**Computed density, mean nearest-neighbour distance and band gap for crystals of space group R3m that contain selenium**

Take 14 crystals of space group R3m that contain selenium. Their density, mean nearest-neighbour distance and band gap, as listed below, were obtained from PBE calculations in Quantum ESPRESSO. The mean atomic mass is not a calculated result. It follows directly from the formula.

| crystal | density (g/cm³) | mean nearest-neighbour distance (Å) | mean atomic mass (u) | band gap (eV) |
|---|---|---|---|---|
| Hg4Te3Se | 7.4 | 2.819 | 158 | 0.000 |
| ZnHg6Te6Se | 7.2 | 2.803 | 151 | 0.000 |
| Cd4Hg3Te6Se | 6.3 | 2.836 | 135 | 0.000 |
| Cd5Hg3Se4S4 | 5.9 | 2.619 | 100 | 0.000 |
| Cd5Hg3SeS7 | 5.7 | 2.586 | 92 | 0.000 |
| Cd4Te3Se | 5.4 | 2.798 | 114 | 0.277 |
| Zn4Te3Se | 5.4 | 2.599 | 90 | 0.612 |
| Zn5Te2Se2S | 5.1 | 2.479 | 77 | 0.385 |
| AlCuSeO | 4.9 | 2.035 | 46 | 0.000 |
| Mg3Cd4Te6Se | 4.7 | 2.801 | 98 | 0.701 |
| CuPSe2 | 4.7 | 2.357 | 63 | 0.000 |
| Mg2Cd2Te3Se | 4.5 | 2.751 | 92 | 0.694 |
| Mg5Te3Se2 | 3.5 | 2.692 | 66 | 1.757 |
| Mg2SeS | 2.7 | 2.499 | 40 | 2.630 |

Cd4Hg3Te6Se has the largest mean nearest-neighbour distance here, 2.836 Å. AlCuSeO has the smallest, 2.035 Å. Put the mean atomic mass next to the mean nearest-neighbour distance. Where the mean atomic mass is higher, the mean nearest-neighbour distance is mostly larger as well. Cd5Hg3SeS7 and Mg5Te3Se2 break the pattern. The mean atomic mass of Cd5Hg3SeS7 is higher: 92 u against 66 u. But its mean nearest-neighbour distance is smaller: 2.586 Å against 2.692 Å. Band gaps calculated with PBE are usually smaller than measured ones. Volumes from PBE are usually slightly too large. So the densities are slightly too low.